The Fermi velocities in this table were calculated for 8 crystals that contain chromium with PW91. The calculations were run in FLEUR. The crystal structures had been relaxed with PBE before these calculations. The mean atomic mass follows from the formula, so it is not a calculated result. Whether each of these crystals can actually be made is not decided by such calculations, and some exist only on paper.

| crystal | mean Fermi velocity (×10⁵ m/s) | mean atomic mass (u) |
|---|---|---|
| TaCrN2 (Pmm2) | 2.51 | 65 |
| NbCrCN (P3m1) | 2.58 | 43 |
| VCrH (Cm) | 2.85 | 35 |
| TaCrCN (Pmm2) | 3.11 | 65 |
| Cr2AsP (P-6m2) | 3.25 | 52 |
| CrN (WC type) | 3.28 | 33 |
| Cr2BiP (P-6m2) | 3.54 | 86 |
| CrInCN (P4/mmm) | 3.79 | 48 |

At 3.79 ×10⁵ m/s, the Fermi velocity of CrInCN is the highest listed here. The lowest value, 2.51 ×10⁵ m/s, is that of TaCrN2. For the crystals listed, the Fermi velocity and the mean atomic mass appear to be unrelated in any clear way.